Films with (001) faces: calculated minimum direct gap and ionisation energy

For each of 9 films with (001) faces, the minimum direct gap and ionisation energy were calculated using r2SCAN as implemented in VASP 6.6.1, and the results are collected in the following table. The structures employed here were taken from earlier relaxations performed with PBE.

| crystal | crystal structure | film | minimum direct gap (eV) | ionisation energy (eV) |
|---|---|---|---|---|
| KF(001) | rock salt | 16.3 Å | 6.0 | 6.3 |
| MgH2(001) | rutile | 15.0 Å | 4.7 | 5.7 |
| MgO(001) | rock salt | 4.2 Å | 3.9 | 5.5 |
| MgGeO3(001) | C2/m | 11.9 Å | 3.2 | 7.5 |
| Si(001) | C2/m | 4.7 Å, H-capped | 2.3 | 5.4 |
| PbS(001) | rock salt | 18.0 Å | 1.4 | 4.6 |
| PbTe(001) | rock salt | 9.8 Å | 1.1 | 4.8 |
| CdSb(001) | Pbca | 8.7 Å | 1.0 | 4.7 |
| ScN(001) | – | 14 Å, Sc at the surface | 0.3 | 3.7 |

The minimum direct gap and the ionisation energy are positively correlated in this set, in that a larger minimum direct gap usually goes together with a higher ionisation energy. MgH2(001) and MgGeO3(001) provide a counterexample. The minimum direct gap of MgH2(001) is larger (4.7 eV against 3.2 eV), but the ionisation energy of MgH2(001) is lower (5.7 eV against 7.5 eV). MgGeO3(001) shows the highest ionisation energy of all entries, 7.5 eV. At the other end of the range lies ScN(001), with 3.7 eV. The 3 crystals that contain magnesium have a mean ionisation energy of 6.2 eV, compared with 4.9 eV for the remainder.